Using GPAW and RPBE, we calculated the volume per atom, density and density of states near the Fermi level of 14 crystals of space group P4/mmm, and the table that follows lists them for each crystal.

```
crystal  volume per atom (Å³)  density (g/cm³)  DOS within 0.2 eV of the Fermi level (states/eV per atom)
TaWGe4                  16.17             11.2                                                      0.309
Al2Cu                   16.79              3.9                                                      0.318
ZrHfN2                  12.10             10.2                                                      0.319
Al2Rh                   17.41              5.0                                                      0.433
AlGaNi2                 12.59              7.1                                                      0.443
Al3Co                   14.54              4.0                                                      0.464
ZrVC2                   11.31              6.1                                                      0.507
InSb                    28.89              6.8                                                      0.538
Ga2Fe                   15.58              6.9                                                      0.544
AlSb                    22.92              5.4                                                      0.551
SnSb                    30.30              6.6                                                      0.577
HfRuN2                  11.17             11.4                                                      0.693
TaAl4W                  16.31              8.0                                                      0.808
Co2Cu                   14.27              7.0                                                      1.487
```

The density and the density of states near the Fermi level do not appear to be related in any clear way for these crystals. The density of states near the Fermi level is highest for Co2Cu, at 1.487 states/eV per atom, and lowest for TaWGe4, at 0.309 states/eV per atom. Ga2Fe and Co2Cu have nearly equal densities, 6.9 g/cm³ and 7.0 g/cm³, yet quite different densities of states near the Fermi level, 0.544 states/eV per atom and 1.487 states/eV per atom.